Calculations with PBEsol in VASP provided the effective electron mass, mean nearest-neighbour distance and effective hole mass of 12 crystals of four elements, which are presented in the following table. Unlike the other columns, the mean atomic mass is not a result of the calculations but is obtained from the formula of each crystal.

| crystal | mean atomic mass (u) | electron mass (mₑ) | mean nearest-neighbour distance (Å) | hole mass (mₑ) |
|---|---|---|---|---|
| NaCSN (Pbcm) | 20.3 | 1.2 | 1.627 | 2.7 |
| Sc2AlGaN4 (R3m) | 30.3 | 0.4 | 2.140 | 0.6 |
| Li2ZrTeO6 (R3) | 32.9 | 0.8 | 1.957 | 2.6 |
| YAl3In2N6 (Cm) | 40.3 | 0.2 | 1.960 | 1.4 |
| Ti4Ni4Si3Ge (P-43m) | 48.6 | 0.8 | 2.387 | 1.1 |
| SrMo2PbO8 (I-4) | 51.2 | 1.6 | 1.912 | 2.0 |
| Ca3Ta4SnO14 (R-3m) | 53.9 | 0.7 | 2.055 | 2.5 |
| Zn2Be3Cd2Se7 (R3m) | 66.8 | 0.1 | 2.331 | 0.5 |
| Al3GaSb3P (Pm) | 68.4 | 0.2 | 2.520 | 0.2 |
| Li2Sc2Te3Se (R3m) | 70.7 | 1.6 | 2.659 | 1.1 |
| Ti4Co3IrSb4 (P-43m) | 87.3 | 1.8 | 2.539 | 0.7 |
| GaTlTeSe (P4/mbm) | 120.2 | 0.4 | 2.679 | 0.4 |

Crystals with a higher mean atomic mass tend to have a larger mean nearest-neighbour distance as well, although the trend is not without exceptions. SrMo2PbO8 and Sc2AlGaN4 go against this tendency. SrMo2PbO8 has the higher mean atomic mass of the two (51.2 u against 30.3 u). Yet its mean nearest-neighbour distance is smaller: 1.912 Å against 2.140 Å. Another departure is seen for Ca3Ta4SnO14 relative to Ti4Ni4Si3Ge, where a higher mean atomic mass of 53.9 u, against 48.6 u, is accompanied by a mean nearest-neighbour distance that is smaller (2.055 Å as opposed to 2.387 Å for Ti4Ni4Si3Ge). The largest mean nearest-neighbour distance in the table belongs to GaTlTeSe, with 2.679 Å. At the other end of the range lies NaCSN, with 1.627 Å.